Films with (11-20) faces that contain sulfur: ionisation energy and band gap

GPAW calculations at the r2SCAN level gave the ionisation energy and band gap of 16 films with (11-20) faces that contain sulfur shown in the table.

```
crystal           crystal structure    film  ionisation energy (eV)  band gap (eV)
Pb2SeS(11-20)                  R-3m   8.6 Å                    4.78           1.49
Sn3TeSeS(11-20)                P3m1   4.2 Å                    4.94           1.33
CdPbSeS(11-20)                 P3m1   8.1 Å                    5.60           1.75
Zn2TeS(11-20)                   R3m   6.1 Å                    5.77           2.22
ZnHgTeS(11-20)                 P3m1   8.6 Å                    5.79           1.56
NaLuS2(11-20)                  R-3m   3.9 Å                    6.00           3.55
Cd2HgS3(11-20)                 P3m1   4.1 Å                    6.03           2.07
ZnHgS2(11-20)                   R3m   7.9 Å                    6.13           1.77
Zn2BeSe2S(11-20)               P3m1   5.7 Å                    6.17           2.56
Cd2SeS(11-20)                  P3m1   6.3 Å                    6.18           2.25
Zn4SeS3(11-20)                 P3m1   9.6 Å                    6.20           2.88
MgZnSeS(11-20)                 P3m1  10.0 Å                    6.26           3.07
Zn2BeS3(11-20)                 P3m1   7.3 Å                    6.48           3.55
GaInS3(11-20)                   R3c   6.4 Å                    6.50           1.59
Zn2BeSeS2(11-20)               P3m1   3.7 Å                    6.52           3.76
MgCdS2(11-20)                   R3m   8.1 Å                    6.54           2.88
```

Of all crystals in the table, MgCdS2(11-20) has the highest ionisation energy, at 6.54 eV. Pb2SeS(11-20) has the lowest, at 4.78 eV. There is a tendency for the band gap to be larger in crystals whose ionisation energy is higher. GaInS3(11-20) has a higher ionisation energy than NaLuS2(11-20) (6.50 eV against 6.00 eV), but its band gap is smaller (1.59 eV against 3.55 eV). Averaged over the 3 crystals that contain tellurium, the ionisation energy is 5.50 eV, compared with 6.11 eV for the remaining crystals. The ionisation energy of Zn2BeS3(11-20) is 6.48 eV and that of GaInS3(11-20) is 6.50 eV, almost equal. Their band gaps differ clearly, 3.55 eV against 1.59 eV.